## Calculated Poisson's ratio and elastic constant C44 of crystals that contain titanium

The table lists the Poisson's ratio and elastic constant C44 of 11 crystals that contain titanium, calculated with PET-OMat-S in UPET 0.3.1. These results say nothing about whether all the crystals can be made, and some are purely hypothetical.

```
crystal                    Poisson's ratio  C44 (GPa)
TiVCrN3 (P-3m1)                       0.28        159
TiCo2Si2 (I4/mmm)                     0.31         70
HfTiC2 (P4/mmm)                       0.22        146
TiAlCoNi (P4mm)                       0.33         83
TiAlAg2 (P4/mmm)                      0.37         64
TiTaAl2 (I4/mmm)                      0.28        125
TiTaW5Mo (R3m)                        0.35         91
HfTiGe2 (P4/mmm)                      0.36         13
ScTiO3 (cubic perovskite)             0.37         30
Ti2AlMo (P4/mmm)                      0.31         54
TiV3Al2C2 (P3m1)                      0.19        128
```

Elastic constant C44 ranges from 13 GPa for HfTiGe2 to 159 GPa for TiVCrN3. Crystals with a higher Poisson's ratio mostly have a lower elastic constant C44. TiTaW5Mo and Ti2AlMo do not fit. The Poisson's ratio is higher for TiTaW5Mo (0.35 against 0.31), while the elastic constant C44 of TiTaW5Mo is higher (91 GPa against 54 GPa). TiVCrN3 and TiV3Al2C2 also break the trend. TiVCrN3 has the higher Poisson's ratio, 0.28 against 0.19, yet its elastic constant C44 is higher than that of TiV3Al2C2, 159 GPa against 128 GPa.